The table below gives the distance to the site's neighbours and maximum gap near the Fermi level of 13 bromine-doped crystals, all calculated with r2SCAN in the unnamed code.

\begin{tabular}{lrrrr}
\hline
crystal & crystal structure & defect & mean distance to neighbours (Å) & max. gap near the Fermi level (eV) \\
\hline
PbS & rock salt & Br-doped, cell of 32 atoms & 3.1612 & 0.6 \\
Sb2Te3 & – & Br-doped, sheet, cell of 35 atoms & 3.1231 & 0.8 \\
ZnTe & P6\_422 & Br-doped, cell of 24 atoms & 2.8739 & 1.0 \\
InTe & – & Br-doped, sheet, cell of 36 atoms & 2.8716 & 1.6 \\
In2SeS & – & Br-doped, sheet, cell of 36 atoms & 2.8275 & 1.9 \\
ScInSe2 & R3m & Br-doped, cell of 28 atoms & 2.8136 & 0.9 \\
Sc2S3 & Fddd & Br-doped, cell of 40 atoms & 2.8064 & 1.4 \\
ZnS & zinc blende & Br-doped, cell of 32 atoms & 2.6653 & 2.5 \\
MoS2 & – & Br-doped, sheet, cell of 36 atoms & 2.6334 & 1.5 \\
SiO2 & C2/c & Br-doped, cell of 36 atoms & 2.5746 & 2.9 \\
BeTe & zinc blende & Br-doped, cell of 54 atoms & 2.5612 & 2.2 \\
Ga2S3 & Cc & Br-doped, cell of 30 atoms & 2.4656 & 1.7 \\
AlN & wurtzite & Br-doped, cell of 72 atoms & 2.4529 & 4.3 \\
\hline
\end{tabular}

Br-doped AlN has the largest maximum gap near the Fermi level in the table, at 4.3 eV, and Br-doped PbS the smallest, at 0.6 eV. If you compare two crystals, the one with the larger distance to the site's neighbours usually has the smaller maximum gap near the Fermi level. The trend breaks down for Br-doped In2SeS and Br-doped MoS2. Although Br-doped In2SeS has the larger distance to the site's neighbours of the two (2.8275 Å and 2.6334 Å), its maximum gap near the Fermi level is larger than that of Br-doped MoS2 (1.9 eV and 1.5 eV). Likewise, Br-doped ZnS has a distance to the site's neighbours of 2.6653 Å and Br-doped Ga2S3 one of 2.4656 Å, so the distance to the site's neighbours of Br-doped ZnS is larger. Even so, the maximum gap near the Fermi level of Br-doped ZnS (2.5 eV) is larger than that of Br-doped Ga2S3 (1.7 eV). Although Br-doped Ga2S3 and Br-doped AlN share nearly the same distance to the site's neighbours, 2.4656 Å against 2.4529 Å, the maximum gap near the Fermi level of Br-doped Ga2S3 is 1.7 eV and that of Br-doped AlN is 4.3 eV, a clear difference.